Calculations with r2SCAN in the unnamed code were carried out for 13 nickel-doped crystals, and the resulting distance to the site's neighbours, change in volume per atom and gap between filled and empty levels are tabulated below.

| crystal | crystal structure | defect | mean distance to neighbours (Å) | change in volume (%) | gap between filled and empty levels (eV) |
|---|---|---|---|---|---|
| GeO2 | Pbcn | Ni-doped, cell of 24 atoms | 1.878 | −0.7 | 1.21 |
| SrHfTiPbO6 | Pmm2 | Ni-doped, cell of 40 atoms | 1.902 | −3.8 | 0.61 |
| BaSrTi2O6 | R3m | Ni-doped, cell of 40 atoms | 1.926 | −1.6 | 0.75 |
| AlN | wurtzite | Ni-doped, cell of 72 atoms | 1.941 | 0.2 | 1.54 |
| GaN | wurtzite | Ni-doped, cell of 36 atoms | 1.944 | −0.2 | 1.12 |
| BaTiO3 | Amm2 | Ni-doped, cell of 40 atoms | 1.952 | −1.4 | 0.94 |
| Li2O | Pnma | Ni-doped, cell of 48 atoms | 2.158 | 1.2 | 1.67 |
| SnS | Pnma | Ni-doped, cell of 32 atoms | 2.218 | −0.7 | 0.33 |
| Cu2ZnSnS4 | I-4 | Ni-doped, cell of 32 atoms | 2.253 | −1.0 | 0.00 |
| RhP2 | P2_1/c | Ni-doped, cell of 36 atoms | 2.316 | −0.5 | 0.00 |
| Ge | P4_32_12 | Ni-doped, cell of 48 atoms | 2.347 | −0.7 | 0.09 |
| GaCuSe2 | I-42d | Ni-doped, cell of 40 atoms | 2.358 | −0.8 | 0.00 |
| Cu2ZnSnSe4 | I-4 | Ni-doped, cell of 32 atoms | 2.377 | −0.1 | 0.00 |

Of the crystals listed, Ni-doped Cu2ZnSnSe4 has the largest distance to the site's neighbours (2.377 Å), while Ni-doped GeO2 has the smallest distance to the site's neighbours (1.878 Å). Crystals with a larger gap between filled and empty levels are generally found to have a smaller distance to the site's neighbours, although the trend is not followed in every case.

An exception to this is found in Ni-doped Li2O and Ni-doped SrHfTiPbO6. The gap between filled and empty levels of Ni-doped Li2O is larger (1.67 eV against 0.61 eV), yet its distance to the site's neighbours is larger, at 2.158 Å compared with 1.902 Å. The table may be divided into the 3 crystals that contain copper and the others. The mean distance to the site's neighbours is 2.329 Å in the first group and 2.058 Å in the second.